# Computed formation energy and lattice parameter a of crystals of space group I4mm that contain sulfur

The values of formation energy and lattice parameter a in the table come from PBE calculations in CP2K 2026.2 on 6 crystals of space group I4mm that contain sulfur.

| crystal | formation energy (eV/atom) | a (Å) |
|---|---|---|
| ZnPb2TeS2 | -0.31 | 4.088 |
| HgPb2TeS2 | -0.23 | 4.202 |
| SnPb2TeS2 | -0.41 | 4.297 |
| TaVS5 | -0.47 | 6.331 |
| HfMoS5 | -0.48 | 6.496 |
| ZrMoS5 | -0.49 | 6.531 |

Where the lattice parameter a is larger, the formation energy is usually lower. HgPb2TeS2 and ZnPb2TeS2 run against this tendency: HgPb2TeS2 has the larger lattice parameter a of the two (4.202 Å against 4.088 Å), yet its formation energy, -0.23 eV/atom, is higher than that of ZnPb2TeS2, -0.31 eV/atom. Splitting the table, we find a mean lattice parameter a of 4.196 Å for the 3 crystals that contain lead and of 6.453 Å for all others. The table places ZrMoS5 at the top in lattice parameter a, with 6.531 Å, and ZnPb2TeS2 at the bottom, with 4.088 Å.